# Results for crystals of space group P4/mmm: density and volume per atom

For 10 crystals of space group P4/mmm, density and volume per atom were calculated with PET-OMat-S in UPET 0.3.1 and are given in the table.

| crystal | density (g/cm³) | volume per atom (Å³) |
|---|---|---|
| Fe2PdIr | 12.64 | 13.48 |
| ThPb | 12.02 | 30.34 |
| Fe5Co3Pt2 | 11.26 | 12.48 |
| AgPd | 10.81 | 16.46 |
| WMoGe4 | 10.24 | 15.41 |
| GaFeNi2N | 7.87 | 10.84 |
| MgNi2RhC | 7.19 | 11.85 |
| WMoO6 | 5.52 | 14.13 |
| CuAgCl2 | 5.13 | 19.59 |
| Ti2AlGa | 4.99 | 16.01 |

At the top of the range in density stood Fe2PdIr with 12.64 g/cm³, and at the bottom Ti2AlGa with 4.99 g/cm³. The data gave no sign of a clear link between density and volume per atom. The density was obtained as mean atomic mass over volume per atom, with mass in u and volume in Å³, and multiplied by 1.6605 to give g/cm³. Averaged over the 3 crystals that contain iron, the density was 10.59 g/cm³. For the rest it was 7.99 g/cm³.